**Properties of crystals that contain fluorine: formation energy, density and minimum direct gap**

This table gives calculated formation energy, density and minimum direct gap for 11 crystals that contain fluorine. The calculations used PBE and were run in GPAW 26.7.0.

```
crystal                    formation energy (eV/atom)  density (g/cm³)  minimum direct gap (eV)
Cd2ClOF (Cmme)                                -1.3442              4.2                    0.981
ZnHgPt2F12 (P-1)                              -1.5623              6.4                    1.777
Tl3IrF6 (Fm-3m)                               -1.5944              7.6                    1.221
Ca2NF (P-3m1)                                 -1.9070              2.9                    1.598
TlSnF3 (cubic perovskite)                     -1.9820              6.1                    1.749
ZnCdF4 (I4_1/a)                               -2.2081              5.4                    3.444
ScTl3F6 (Fm-3m)                               -2.6151              6.3                    3.529
KF (rock salt)                                -2.7076              2.4                    5.982
CaSnF4 (P2_1)                                 -3.0216              3.6                    3.832
CaF2 (P4/mmm)                                 -3.6650              3.1                    5.759
LuF3 (P-3c1)                                  -3.9177              8.4                    7.338
```

Of the crystals listed, LuF3 has the largest minimum direct gap, at 7.338 eV, and Cd2ClOF has the smallest, at 0.981 eV. In most cases, a crystal with a larger minimum direct gap than another has the lower formation energy of the two. The tendency does not hold for ZnHgPt2F12 and Ca2NF: ZnHgPt2F12 has the larger minimum direct gap of the two, 1.777 eV against 1.598 eV, but its formation energy, -1.5623 eV/atom, is higher than that of Ca2NF, -1.9070 eV/atom.